Table of point defects in crystals that contain oxygen: maximum atomic spin moment and maximum gap near the Fermi level

Calculated maximum atomic spin moment and maximum gap near the Fermi level are given for 11 point defects in crystals that contain oxygen. The calculations were done with PBEsol+D3 in GPAW. A separate method, PBE, was used earlier to relax the structures.

```
crystal    crystal structure                                      defect  max. spin moment of an atom (μB)  max. gap near the Fermi level (eV)
NaNO3                   R-3c                  Hg-doped, cell of 40 atoms                              0.34                                1.46
MgZn2O3               Cmc2_1  Zn vacancy (site 2 of 2), cell of 23 atoms                              0.26                                1.52
NaGaSi2O6               C2/c                                      25% Sb                              0.18                                1.89
AlGa2InO6                 R3                In vacancy, cell of 39 atoms                              0.30                                2.13
ZnBeO2                 I-42d                Zn vacancy, cell of 31 atoms                              0.28                                2.24
SiGeO4                  P2/c                Ge vacancy, cell of 23 atoms                              0.36                                2.67
LiCuPO4                  P-1                   N-doped, cell of 28 atoms                              0.57                                2.71
Si2N2O                Cmc2_1                  As-doped, cell of 30 atoms                              0.30                                2.83
Al4SiO8                 C2/m                                     6.25% N                              0.24                                3.60
Al3GaO6                   R3                Ga vacancy, cell of 39 atoms                              0.29                                4.21
SiO2                      C2                   B-doped, cell of 24 atoms                              0.28                                5.17
```

In this table, no clear relation is seen between maximum gap near the Fermi level and maximum atomic spin moment.